For 9 point defects in crystals that contain nitrogen, the distance to the site's neighbours and change in volume per atom were calculated with SevenNet-l3i5 using SevenNet 0.13.0, and the results are given below.

| crystal | crystal structure | defect | mean distance to neighbours (Å) | change in volume (%) |
|---|---|---|---|---|
| Zr4HfTi2N7 | Cm | 14.3% C | 2.2508 | 1.109 |
| FeN | I-4m2 | 25% Se, +2.4% biaxial strain in the (001) plane | 2.2598 | 12.099 |
| Si2GeN4 | P2_1/m | Se-doped, cell of 28 atoms | 2.3659 | 2.441 |
| ZrHfN2 | P4/mmm | Ta-doped, cell of 32 atoms | 2.2895 | -0.487 |
| HfTi2N3 | P-3m1 | Na-doped, cell of 24 atoms | 2.2847 | -0.740 |
| Sc2InN3 | C2/m | 16.7% C | 2.2955 | 0.784 |
| Cu2NF | P-4m2 | 12.5% O | 1.9798 | -1.379 |
| ScAlGa2N4 | P3m1 | Zn-doped, cell of 32 atoms | 2.0719 | 1.245 |
| Y2GaInN4 | P-42m | Cd-doped, cell of 32 atoms | 2.3460 | 0.299 |

Of all entries, Se-doped Si2GeN4 has the largest distance to the site's neighbours, at 2.3659 Å, and Cu2NF with 12.5% O the smallest, at 1.9798 Å. The change in volume per atom and the distance to the site's neighbours appear to be unrelated for the crystals listed here.